I ran PBE calculations in VASP for 9 cadmium interstitials. The table gives the resulting maximum gap near the Fermi level and maximum shift of a host atom for each of them.

| crystal | crystal structure | defect | max. gap near the Fermi level (eV) | max. shift of a host atom (Å) |
|---|---|---|---|---|
| ZnCdSe2 | R3m | Cd interstitial, cell of 29 atoms | 0.67 | 2.71 |
| CdS | zinc blende | Cd interstitial, cell of 33 atoms | 0.75 | 0.20 |
| CdSe | zinc blende | Cd interstitial, cell of 33 atoms | 0.48 | 0.21 |
| MgZnCdO3 | Cm | Cd interstitial, cell of 37 atoms | 0.52 | 1.19 |
| HfCdO3 | R32 | Cd interstitial, cell of 31 atoms | 0.68 | 1.35 |
| Al2CdSe4 | spinel | Cd interstitial, cell of 29 atoms | 0.60 | 1.84 |
| Mg2CdO3 | I-4m2 | Cd interstitial, cell of 31 atoms | 0.86 | 1.14 |
| CdHgSeS | R3m | Cd interstitial, cell of 29 atoms | 0.37 | 3.05 |
| Cd3SeS2 | P3m1 | Cd interstitial, cell of 37 atoms | 0.40 | 0.17 |

The largest maximum gap near the Fermi level in the table belongs to the Cd interstitial in Mg2CdO3 (0.86 eV), the smallest to the Cd interstitial in CdHgSeS (0.37 eV). The maximum gap near the Fermi level and maximum shift of a host atom columns show no clear relation to each other.

I split the table into the 5 crystals that contain selenium and the remaining ones. Their mean maximum gaps near the Fermi level are 0.50 eV and 0.70 eV. A similar maximum gap near the Fermi level does not guarantee a similar maximum shift of a host atom. For the Cd interstitial in ZnCdSe2 I get 0.67 eV and 2.71 Å, for the Cd interstitial in HfCdO3 0.68 eV and 1.35 Å.